**Minimum direct gap and electron affinity, films that contain tin**

Minimum direct gap and electron affinity of 10 films that contain tin, from PBE+D3 calculations in CP2K. Geometries come from a relaxation with PBEsol.

```
crystal          crystal structure             film  minimum direct gap (eV)  electron affinity (eV)
SiGe2Sn(11-20)                 R3m  6.2 Å, H-capped                    1.436                   3.382
CdSnO3(0001)                   R-3           10.0 Å                    1.749                   4.815
Mg2SiSnN4(100)                 I-4            4.7 Å                    0.927                   3.647
SnSiO4(110)                 C222_1            5.1 Å                    2.883                   5.840
Si3GeSn2(11-20)               P3m1  6.2 Å, H-capped                    1.489                   3.279
SnO2(010)                     Pbca            9.7 Å                    1.659                   6.675
GeSnO4(010)                   Cmmm           13.1 Å                    1.019                   6.402
SnPbOF2(100)                  Pmmn           11.9 Å                    2.569                   3.351
Ge3Sn(11-20)                   R3m  4.2 Å, H-capped                    2.018                   3.288
SiGe3Sn2(11-20)               P3m1  6.3 Å, H-capped                    1.452                   3.175
```

Minimum direct gap ranges from 0.927 eV for Mg2SiSnN4(100) to 2.883 eV for SnSiO4(110). Here, knowing electron affinity says little about minimum direct gap. Similar electron affinity, different minimum direct gap: SiGe2Sn(11-20) has 3.382 eV and 1.436 eV, SnPbOF2(100) has 3.351 eV and 2.569 eV.